### Table: density of states near the Fermi level and work function of films that contain oxygen

This table covers 8 films that contain oxygen. It shows density of states near the Fermi level and work function. These were computed with LDA, using GPAW.

| crystal | crystal structure | film | DOS within 0.2 eV of the Fermi level (states/eV per atom) | work function (eV) |
|---|---|---|---|---|
| V2CO(11-20) | R-3m | 7.3 Å | 0.84 | 4.285 |
| CuO(10-10) | wurtzite | 8.1 Å | 1.06 | 6.080 |
| BaSrIrO4(001) | – | 13 Å, Sr at the surface | 0.54 | 3.133 |
| Ti3Ir3S2O10(100) | – | 10 Å, S at the surface | 0.61 | 6.399 |
| VRuO4(010) | Cmmm | 6.6 Å | 0.69 | 6.400 |
| MgCuO2(001) | – | 8 Å, Cu at the surface | 0.52 | 5.713 |
| BaSrCuO3(010) | Imm2 | 4.0 Å | 0.71 | 3.447 |
| TiO(10-10) | P-62m | 15.6 Å | 0.43 | 3.910 |

The largest work function in the table belongs to VRuO4(010). The smallest belongs to BaSrIrO4(001). Sorting by density of states near the Fermi level gives no clear order in work function. The two look unrelated in this set.